Calculated elastic constant C11, elastic constant C12, volume per atom and shear modulus of crystals that contain cobalt

For each of 12 crystals that contain cobalt, the table shows the elastic constant C11, elastic constant C12, volume per atom and shear modulus. These figures were computed with PET-OMat-S, using UPET 0.3.1.

```
crystal               C11 (GPa)  C12 (GPa)  volume per atom (Å³)  shear modulus (GPa)
CoCuSn2 (P-3m1)          134.98         89                  18.1                   35
CeFeCoGe2 (I-4m2)        191.55         86                  16.5                   67
CoAg3 (Cu3Au type)       112.75         86                  16.4                   26
Al6CoRh (P-6m2)          209.50        139                  14.9                   50
TiCoRuSi6 (I4mm)         168.33        126                  14.8                   65
Al2CoPt (P4/mmm)         184.64        169                  13.2                   45
AlCo2Mo (Heusler)        189.85        173                  12.7                   44
ZnCo (NiAs type)         204.56        128                  12.3                   48
Ga3Fe3Co4Ni2 (P-3m1)     298.88        133                  11.8                   45
CoNiCu2 (I-4m2)          218.47        152                  11.3                   66
MnCo6 (P-3m1)            242.55         36                  10.7                  103
CoRuB2 (I-4m2)           363.92        219                   8.9                   84
```

CoCuSn2 has the largest volume per atom in the table, 18.1 Å³. The smallest volume per atom belongs to CoRuB2, at 8.9 Å³. Where the volume per atom is larger, the elastic constant C11 is mostly lower. CeFeCoGe2 and TiCoRuSi6 go against this. Although CeFeCoGe2 has the larger volume per atom of the two (16.5 Å³ and 14.8 Å³), its elastic constant C11 of 191.55 GPa is higher than the 168.33 GPa of TiCoRuSi6.